This table collects the calculated mean nearest-neighbour distance and work function of 9 films with (110) faces that contain silicon. VASP serves for all calculations, which use r2SCAN.

```
crystal        crystal structure   film  mean nearest-neighbour distance (Å)  work function (eV)
BSi2As(110)                I-42d  9.0 Å                               2.0548               4.647
Si2GeC(110)                I-42d  5.3 Å                               1.9700               4.884
VCoSi(110)          half-Heusler  5.7 Å                               2.2595               4.493
RuMoSi(110)         half-Heusler  4.1 Å                               2.3657               4.332
NiPtSi2(110)                P4mm  9.2 Å                               2.3368               4.878
SrSi2(110)              I4_1/amd  7.8 Å                               2.6051               3.328
FeSi2(110)              fluorite  7.6 Å                               2.3100               4.835
WMoSi4(110)               P4/mmm  9.0 Å                               2.5305               4.234
VWSi2Ge2(110)             P4/mmm  4.6 Å                               2.5203               4.521
```

The table spans mean nearest-neighbour distance values between 1.9700 Å, for Si2GeC(110), and 2.6051 Å, for SrSi2(110). The mean nearest-neighbour distance and the work function run in opposite directions: where the mean nearest-neighbour distance is larger, the work function is usually smaller. NiPtSi2(110) and BSi2As(110) illustrate a departure: the mean nearest-neighbour distance is 2.3368 Å for NiPtSi2(110) and 2.0548 Å for BSi2As(110), but the work function of NiPtSi2(110) (4.878 eV) is larger than that of BSi2As(110) (4.647 eV).